Crystals that contain arsenic: density of states near the Fermi level and Fermi velocity from calculation

Using r2SCAN as implemented in GPAW 26.7.0, we computed the density of states near the Fermi level and Fermi velocity of 10 crystals that contain arsenic, and the table shows them side by side. The atomic positions and cell shapes were taken from PBEsol relaxations done beforehand. The mean atomic mass column is read off the formula, not computed in the runs.

| crystal | structure | DOS within 0.2 eV of the Fermi level (states/eV per atom) | mean Fermi velocity (×10⁵ m/s) | mean atomic mass (u) |
|---|---|---|---|---|
| Li3As | Cu3Au type | 0.440 | 4.6 | 24 |
| Al2AsP | R-3m | 0.279 | 7.1 | 40 |
| Ni2AsP | P-6m2 | 0.415 | 6.2 | 56 |
| Ga2AsP | R-3m | 0.431 | 8.4 | 61 |
| Fe2AsBr | P-6m2 | 1.165 | 2.0 | 67 |
| NiAs | NiAs type | 0.481 | 6.0 | 67 |
| InBSbAs | P3m1 | 0.378 | 7.9 | 81 |
| In2AsP | R-3m | 0.500 | 6.9 | 84 |
| GaSbAs2 | P-4m2 | 0.437 | 5.6 | 85 |
| VMnBiAs | P3m1 | 0.639 | 3.0 | 97 |

A higher Fermi velocity generally goes with a lower density of states near the Fermi level here, although individual crystals may not follow it. In2AsP and GaSbAs2 do not fit the pattern. The Fermi velocity of In2AsP, 6.9 ×10⁵ m/s, is higher than that of GaSbAs2, 5.6 ×10⁵ m/s, but its density of states near the Fermi level is higher: 0.500 states/eV per atom versus 0.437 states/eV per atom.